**Maximum atomic spin moment, Fermi velocity, formation energy and density across crystals of two elements**

For 13 crystals of two elements, the maximum atomic spin moment, Fermi velocity, formation energy and density were computed at the PBEsol level with VASP. The table gives the results.

```
crystal            max. spin moment of an atom (μB)  mean Fermi velocity (×10⁵ m/s)  formation energy (eV/atom)  density (g/cm³)
CoAg (CsCl type)                              1.655                             3.0                       0.553             10.2
TiAu2 (I4/mmm)                                0.227                             2.0                      −0.488             14.9
FeRu (Cmmm)                                   2.499                             3.7                       0.306             10.4
CoNi3 (I4/mmm)                                1.689                             2.6                       0.002              9.4
CoPb (CsCl type)                              1.011                             3.9                       0.554             12.9
NiPd (C2/m)                                   0.778                             2.4                       0.036             10.9
CoNi2 (CdI2 type)                             1.667                             3.1                      −0.001              9.4
Fe2Pt (P-3m1)                                 2.737                             2.8                       0.027             13.1
NiAg (I4_1/amd)                               0.223                             2.2                       0.262             10.3
CoCu3 (C2/m)                                  1.378                             3.0                       0.125              9.3
NiPd (Pmmn)                                   0.784                             2.3                       0.047             10.8
Ni3Pd (P-6m2)                                 0.694                             2.0                       0.104             10.1
InNi3 (Pmmm)                                  0.256                             2.3                      −0.010              9.6
```

Of all entries, Fe2Pt has the largest maximum atomic spin moment, 2.737 μB, and NiAg the smallest, 0.223 μB. As the Fermi velocity grows, the maximum atomic spin moment tends to grow with it, though not in every case. An exception appears between CoPb (Fermi velocity 3.9 ×10⁵ m/s, maximum atomic spin moment 1.011 μB) and Fe2Pt (Fermi velocity 2.8 ×10⁵ m/s, maximum atomic spin moment 2.737 μB). The Fermi velocity is higher for CoPb, but its maximum atomic spin moment is smaller. Averaged over the 7 crystals that contain nickel, the maximum atomic spin moment is 0.870 μB. The remaining crystals average 1.585 μB.